Crystals of space group Fm-3m that contain oxygen and their calculated formation energy and lattice parameter a

I ran PBE calculations in Quantum ESPRESSO for 18 crystals of space group Fm-3m that contain oxygen, and the table gives the resulting formation energy and lattice parameter a.

| crystal | formation energy (eV/atom) | a (Å) |
|---|---|---|
| Mg6MnO8 | -2.5361 | 8.46 |
| K2TaBiO6 | -1.8190 | 8.25 |
| Ca2ZrSnO6 | -2.6144 | 8.20 |
| Sr2SnPbO6 | -1.8291 | 8.37 |
| Ca6SnPbO2 | -1.5949 | 9.71 |
| Mg2HfTiO6 | -2.5485 | 7.92 |
| ScTaPb2O6 | -2.3496 | 8.19 |
| Ba2TiPbO6 | -2.3781 | 8.35 |
| ScPb2AsO6 | -1.7237 | 7.97 |
| NaPb2IO6 | -0.9082 | 8.29 |
| Ba2ZrSnO6 | -2.7498 | 8.41 |
| NaSr2ClO6 | -1.2339 | 7.85 |
| Sr2NbGaO6 | -2.6827 | 7.97 |
| Ba2TlReO6 | -1.9437 | 8.91 |
| Sr2ZrSnO6 | -2.7294 | 8.28 |
| Ba3WO6 | -2.5711 | 8.94 |
| Ba2SnPbO6 | -1.9052 | 8.53 |
| Ba2ZrTiO6 | -3.1905 | 8.25 |

The formation energy and the lattice parameter a vary largely independently of each other in these data. The largest lattice parameter a in the table belongs to Ca6SnPbO2 (9.71 Å), and the smallest to NaSr2ClO6 (7.85 Å). For Ca2ZrSnO6 8.20 Å, Sr2ZrSnO6 8.28 Å, Ba2ZrSnO6 8.41 Å, with one element exchanged down the periodic table, the lattice parameter a increases monotonically.